### Crystals that contain indium, band gap and volume per atom

Calculated values of the band gap and volume per atom follow for 12 crystals that contain indium. The method is revPBE, and the program is GPAW.

```
crystal,band gap (eV),volume per atom (Å³)
InBi (wurtzite),0.0,40.955
AlInBi2 (P-4m2),0.0,37.270
InAlSb2 (R3m),0.2,33.646
AlInSbAs (R3m),0.0,30.268
InAs (zinc blende),0.0,30.160
Al2InAs3 (P3m1),0.6,25.893
AlGaInP3 (Imm2),1.3,23.113
Ga5InAsP5 (P3m1),0.7,22.955
InNi2 (P6_3/mmc),0.0,14.366
GaInN2 (Pmn2_1),0.3,14.174
Sc2AlInN4 (Cmmm),1.0,11.291
Al3InN4 (Cmmm),2.9,9.797
```

- A larger volume per atom generally goes with a smaller band gap.
- InAlSb2 and InNi2 run against this tendency. InAlSb2 has the larger volume per atom, 33.646 Å³ against 14.366 Å³, but its band gap, 0.2 eV, is larger than the 0.0 eV of InNi2.
- Averaged over the 3 crystals that contain nitrogen, the volume per atom is 11.754 Å³. Averaged over the others, it is 28.736 Å³.